Density and mean nearest-neighbour distance of crystals of space group Imma

Listed below are 13 crystals of space group Imma with their density and mean nearest-neighbour distance, as obtained from PBE calculations in VASP. No calculation is required for the mean atomic mass, which is fixed by the formula.

| crystal | density (g/cm³) | mean atomic mass (u) | mean nearest-neighbour distance (Å) |
|---|---|---|---|
| MgFePd | 6.51 | 62.2 | 2.62 |
| CsPd2F5 | 5.01 | 55.1 | 2.19 |
| Mg2TiO4 | 3.46 | 22.9 | 1.99 |
| Ag2IBr | 6.49 | 105.6 | 2.94 |
| SrSnSe2 | 5.07 | 91.1 | 3.09 |
| SrPbO3 | 7.35 | 68.6 | 2.27 |
| ZnAlInO4 | 5.59 | 38.7 | 1.99 |
| HfCrW | 13.78 | 138.1 | 2.73 |
| TaNbO5 | 5.95 | 50.6 | 1.94 |
| NaMnFeO4 | 4.12 | 28.3 | 1.98 |
| Mg2NbO4 | 4.24 | 29.4 | 2.01 |
| Pb2TeSe | 7.91 | 155.2 | 3.16 |
| GeSnSe4 | 5.39 | 84.5 | 2.64 |

- Among the listed crystals, the density of HfCrW is highest and that of Mg2TiO4 is lowest, with 13.78 g/cm³ and 3.46 g/cm³ respectively.
- A tendency is seen for the mean atomic mass to be higher where the density is higher.
- Against this tendency, the mean atomic mass of MgFePd (62.2 u) is lower than that of SrSnSe2 (91.1 u), even though the density of MgFePd (6.51 g/cm³) is higher than that of SrSnSe2 (5.07 g/cm³).
- The volume per atom is 29.86 Å³ for SrSnSe2 and 15.85 Å³ for MgFePd. This difference is large enough to make SrSnSe2 the less dense crystal despite its heavier atoms.
- A further exception is found for SrPbO3 and Ag2IBr: the density of SrPbO3 is higher (7.35 g/cm³ against 6.49 g/cm³), yet its mean atomic mass is lower (68.6 u against 105.6 u).
- Density is set by mean atomic mass over volume per atom, and the larger volume per atom of Ag2IBr (27.03 Å³ against 15.49 Å³ for SrPbO3) more than offsets its heavier atoms. As a result, Ag2IBr is the less dense of the two.